What follows is a table of 17 crystals of space group I-4m2. The minimum direct gap and volume per atom in it were calculated at the PBE+D3(BJ) level with CP2K. Only the mean atomic mass is not a result of the calculations, since it is just the formula weight divided by the number of atoms.

| crystal | minimum direct gap (eV) | volume per atom (Å³) | mean atomic mass (u) |
|---|---|---|---|
| Cd2PbSe3 | 0.95 | 32.51 | 111.5 |
| Mg2Zn3O5 | 1.34 | 12.19 | 32.5 |
| Mg2Cd3O5 | 0.44 | 14.80 | 46.6 |
| ZnCd2Te3 | 0.84 | 32.88 | 112.2 |
| Ga2InB2P5 | 0.43 | 17.27 | 43.1 |
| Al5SbAs4 | 1.23 | 24.02 | 55.6 |
| LaAlS3 | 0.29 | 25.51 | 52.4 |
| Al3As2N | 0.30 | 17.70 | 40.8 |
| Ga2InN3 | 0.58 | 13.00 | 49.4 |
| Al2GaSb3 | 0.77 | 29.16 | 81.5 |
| Cd3SeS2 | 0.85 | 26.47 | 80.1 |
| Zn5TeSe4 | 1.02 | 23.98 | 77.0 |
| Zn2CdS3 | 1.60 | 21.38 | 56.6 |
| Al2GaN3 | 3.24 | 10.82 | 27.6 |
| Al2GaAs3 | 1.27 | 22.90 | 58.1 |
| AlIn2P3 | 1.28 | 23.76 | 58.3 |
| Mg3SeS2 | 2.78 | 24.00 | 36.0 |

- The volume per atom ranges from 10.82 Å³ for Al2GaN3 up to 32.88 Å³ for ZnCd2Te3.
- As a rough rule, crystals with a higher mean atomic mass here also tend to have a larger volume per atom, though not in every case.
- For Ga2InN3 and Mg3SeS2, the mean atomic mass is 49.4 u and 36.0 u, and the volume per atom is 13.00 Å³ and 24.00 Å³. Here the crystal with the higher mean atomic mass has the smaller volume per atom, against the tendency.
- If you take the 3 entries that contain nitrogen, their volume per atom averages 13.84 Å³. For the others the average is 23.63 Å³.